**Band gaps of crystals of three elements**

Listed are 13 crystals of three elements with their band gaps, as calculated with GLLB-SC in GPAW 26.7.0. Before the calculations, each structure was relaxed with r2SCAN. The mean atomic mass column follows directly from each formula and was not calculated.

```
crystal          structure  band gap (eV)  mean atomic mass (u)
SiGeO4                P321          6.990                    27
ZrSi2N4             P2_1/m          3.726                    29
Ge2SiN4                R3m          3.771                    33
BeTeO4                 I-4          5.619                    33
Ge5SnN8               R-3m          2.434                    42
SrZrO3    cubic perovskite          6.431                    45
Mg2TeS              P4/mmm          2.655                    52
Rb2PdC2              P-3m1          3.525                    60
Ga2CdSe4               I-4          2.551                    81
KSn2Br5             I4/mcm          3.913                    85
Cd3Te2S               P31m          1.008                   104
CsGeI3    cubic perovskite          0.942                   117
MgHgTe2                R3m          0.766                   120
```

Where the band gap is larger, the mean atomic mass is mostly lower. An exception: the band gap of KSn2Br5 is larger than that of Ge5SnN8 (3.913 eV against 2.434 eV), whereas its mean atomic mass is higher (85 u against 42 u). The largest band gap is found for SiGeO4 and the smallest band gap for MgHgTe2, at 6.990 eV and 0.766 eV.